Computed volume per atom, minimum optical phonon frequency, lattice parameter c and density for crystals of space group P4/nmm

For 6 crystals of space group P4/nmm, the volume per atom, minimum optical phonon frequency, lattice parameter c and density were calculated with rev-vdW-DF2, using CP2K, and are collected in the table.

| crystal | volume per atom (Å³) | min. optical phonon at Γ (cm⁻¹) | c (Å) | density (g/cm³) |
|---|---|---|---|---|
| ZrAg | 20.0 | 126.8 | 6.613 | 8.256 |
| TaAg | 17.9 | 111.4 | 6.147 | 13.411 |
| TaNbN | 13.0 | 99.4 | 7.973 | 12.246 |
| RbLiSe | 26.8 | 66.8 | 7.548 | 3.538 |
| LiCdBi | 24.2 | 39.4 | 7.029 | 7.522 |
| WSe3 | 34.4 | -73.8 | 6.139 | 5.076 |

In general, the volume per atom is smaller where the minimum optical phonon frequency is higher. One exception is given by ZrAg and TaNbN, with values of minimum optical phonon frequency of 126.8 cm⁻¹ and 99.4 cm⁻¹ and values of volume per atom of 20.0 Å³ and 13.0 Å³. Here the crystal with the higher minimum optical phonon frequency, ZrAg, has the larger volume per atom. At the top of the range in minimum optical phonon frequency stands ZrAg with 126.8 cm⁻¹. At the bottom stands WSe3 with -73.8 cm⁻¹.

A negative value in the table below is to be read as an imaginary phonon frequency. Any such value shows that the structure, as given, is not stable.